For 13 point defects in crystals that contain rhodium, I give the density of states near the Fermi level, maximum atomic spin moment and change in volume per atom below. These are calculated values, obtained with PBEsol as implemented in the unnamed code.

```
crystal     crystal structure                                            defect  DOS within 0.4 eV of the Fermi level (states/eV per atom)  max. spin moment of an atom (μB)  change in volume (%)
PtRh                     R-3m                                            25% Ni                                                       1.48                              0.93                  -3.5
Rh2WO6               P4_2/mnm                        Cr-doped, cell of 36 atoms                                                       0.35                              1.45                  -1.5
Cr3Rh                   Pm-3n                        Co-doped, cell of 32 atoms                                                       1.38                              0.87                  -1.0
Rh3Si2                  P-3m1                        Fe-doped, cell of 30 atoms                                                       0.28                              1.21                  -0.7
Rh                        fcc                        Co-doped, cell of 27 atoms                                                       1.40                              1.49                  -0.7
Rh3Se8                    R-3                        Ni-doped, cell of 33 atoms                                                       0.33                              0.18                  -0.5
CuRh2Si               Heusler                        Ni-doped, cell of 32 atoms                                                       0.55                              0.36                  -0.1
CrRh3              Cu3Au type                        Fe-doped, cell of 32 atoms                                                       0.99                              2.92                  -0.1
CoRh                  WC type  8.33% Ni, +2% biaxial strain in the (0001) plane                                                       1.24                              1.95                   0.0
MnAl2FeRh4             P4/mmm                        Zn-doped, cell of 32 atoms                                                       0.57                              3.63                   0.1
MnRhSb           half-Heusler                        In-doped, cell of 24 atoms                                                       0.68                              3.71                   0.6
MnInPd2Rh2                 Pm                                          12.5% Au                                                       0.87                              3.54                   0.7
Co3Rh              Cu3Au type                        Au-doped, cell of 32 atoms                                                       1.34                              1.73                   0.8
```

The largest maximum atomic spin moment in the table belongs to In-doped MnRhSb, at 3.71 μB, and the smallest to Ni-doped Rh3Se8, at 0.18 μB. Crystals with a larger maximum atomic spin moment mostly have a larger change in volume per atom as well, though not in every case. Compare Cr-doped Rh2WO6 with Ni-doped Rh3Se8: Cr-doped Rh2WO6 has the larger maximum atomic spin moment (1.45 μB versus 0.18 μB), but a change in volume per atom (-1.5 %) that is smaller than that of Ni-doped Rh3Se8 (-0.5 %).